Using MACE and MACE-MPA-0, we calculated the lattice parameter a, minimum optical phonon frequency and maximum zone-centre phonon frequency without LO shift for 10 crystals of space group P6/mmm that contain silicon, and the table shows the results. One property here is not a result of the calculations at all: the mean atomic mass follows from the formula alone.

| crystal | a (Å) | mean atomic mass (u) | min. optical phonon at Γ (cm⁻¹) | max. phonon at Γ, no LO shift (cm⁻¹) |
|---|---|---|---|---|
| LuSi2 | 4.02 | 77 | 135.5 | 432.84 |
| Ni6MoSi6 | 4.82 | 47 | −53.8 | 446.62 |
| NbCo6Si6 | 4.86 | 47 | −44.2 | 433.33 |
| HfCo6Si6 | 4.89 | 54 | −62.6 | 436.00 |
| CaZrNi6Si4 | 5.09 | 50 | 69.4 | 391.92 |
| CaZrRh6Si4 | 5.55 | 72 | −127.2 | 441.67 |
| BaHfIr6Si4 | 5.57 | 132 | −72.9 | 465.27 |
| BaTiIr6Si4 | 5.59 | 121 | −124.9 | 468.92 |
| BaZrIr6Si4 | 5.60 | 125 | −78.5 | 454.90 |
| LaRu3Si2 | 5.83 | 83 | 63.1 | 376.53 |

No crystal in the table exceeds the lattice parameter a of LaRu3Si2, at 5.83 Å, and none falls below that of LuSi2, at 4.02 Å. There is a clear tendency here for a higher mean atomic mass to come with a larger lattice parameter a. Not every crystal fits. LuSi2 has a mean atomic mass of 77 u and CaZrNi6Si4 one of 50 u, so the mean atomic mass of LuSi2 is higher. Yet the lattice parameter a of LuSi2 is smaller: 4.02 Å against 5.09 Å. The comparison of BaHfIr6Si4 with LaRu3Si2 also goes against the trend. The mean atomic mass of BaHfIr6Si4 is higher (132 u versus 83 u), while its lattice parameter a (5.57 Å) is smaller than that of LaRu3Si2 (5.83 Å). The series BaTiIr6Si4 5.59 Å, BaZrIr6Si4 5.60 Å, BaHfIr6Si4 5.57 Å shows no steady trend in lattice parameter a down the group. Among the 3 crystals that contain iridium, the mean lattice parameter a is 5.59 Å. The remaining crystals average 5.01 Å. In the table of phonon frequencies, a negative value marks an imaginary frequency. When one shows up, the crystal is not stable in this particular structure.